Volume per atom, density and minimum direct gap in crystals that contain cadmium

The table lists the volume per atom, density and minimum direct gap of 13 crystals that contain cadmium, calculated with PBEsol+D3(BJ) in SIESTA 5.4.2. Unlike the other columns, the mean atomic mass is obtained directly from the formula and not from the calculations.

| crystal | volume per atom (Å³) | density (g/cm³) | mean atomic mass (u) | minimum direct gap (eV) |
|---|---|---|---|---|
| CdTe (zinc blende) | 33.235 | 6.0 | 120.0 | 0.853 |
| Cd2TeSe (Pmn2_1) | 30.558 | 5.9 | 107.8 | 0.500 |
| Zn3Cd3Te5S (P3m1) | 28.916 | 5.8 | 100.3 | 0.581 |
| MgCdTe2 (P-4m2) | 33.143 | 4.9 | 98.0 | 1.656 |
| CdSe (zinc blende) | 27.047 | 5.9 | 95.7 | 0.695 |
| CdZnS2 (P3m1) | 21.670 | 4.6 | 60.5 | 1.562 |
| CdZnS2 (R3m) | 21.559 | 4.7 | 60.5 | 1.524 |
| Zn3Cd2S5 (R3m) | 21.163 | 4.6 | 58.1 | 1.584 |
| CdSnO3 (R32) | 12.904 | 7.2 | 55.8 | 0.466 |
| RbCdF3 (cubic perovskite) | 16.847 | 5.0 | 51.0 | 4.702 |
| KCdF3 (cubic perovskite) | 16.602 | 4.2 | 41.7 | 4.775 |
| SrCdS2O8 (Amm2) | 13.008 | 4.2 | 32.7 | 3.412 |
| MgCdS2O8 (Amm2) | 11.409 | 4.0 | 27.4 | 4.544 |

Crystals with a larger minimum direct gap generally have a lower density. Although RbCdF3 has a larger minimum direct gap than CdZnS2 (P3m1) (4.702 eV and 1.562 eV), its density of 5.0 g/cm³ is higher than the 4.6 g/cm³ of CdZnS2 (P3m1). The tendency is also not followed by CdTe relative to Zn3Cd3Te5S: with a larger minimum direct gap (0.853 eV as opposed to 0.581 eV), CdTe has a higher density (6.0 g/cm³ as opposed to 5.8 g/cm³). The mean minimum direct gap is 0.897 eV for the 4 crystals that contain tellurium and 2.585 eV for the rest.